**Table of density and mean nearest-neighbour distance for crystals of space group R3m that contain nitrogen**

Using UPET with PET-OMAD-S, we calculated the density and mean nearest-neighbour distance of 10 crystals of space group R3m that contain nitrogen. Here are the numbers. The mean atomic mass needs no calculation of this kind, since the formula fixes it.

```
crystal,mean atomic mass (u),density (g/cm³),mean nearest-neighbour distance (Å)
YAlB2N4,24.19,4.246,1.6997
Ti3Nb2CN4,39.75,6.668,2.1339
Sc2In2BN5,40.04,6.285,2.1633
TiNbCN,41.70,6.783,2.1401
YSc2In2N5,47.85,6.450,2.2890
Zr2HfTi2N5,52.67,8.157,2.1890
Zr3HfC3N,62.78,8.424,2.2960
Ga4In3As5N2,73.28,5.707,2.2950
In8As4PN3,80.70,5.908,2.3356
Ga2In3Sb4N,98.50,5.853,2.5123
```

Broadly speaking, the crystals whose mean atomic mass is higher are also the ones whose mean nearest-neighbour distance is larger. For TiNbCN against Sc2In2BN5 it works the other way: the higher mean atomic mass belongs to TiNbCN (41.70 u against 40.04 u), but the mean nearest-neighbour distance of TiNbCN is smaller (2.1401 Å against 2.1633 Å). For the mean nearest-neighbour distance, the range runs from 1.6997 Å for YAlB2N4 up to 2.5123 Å for Ga2In3Sb4N.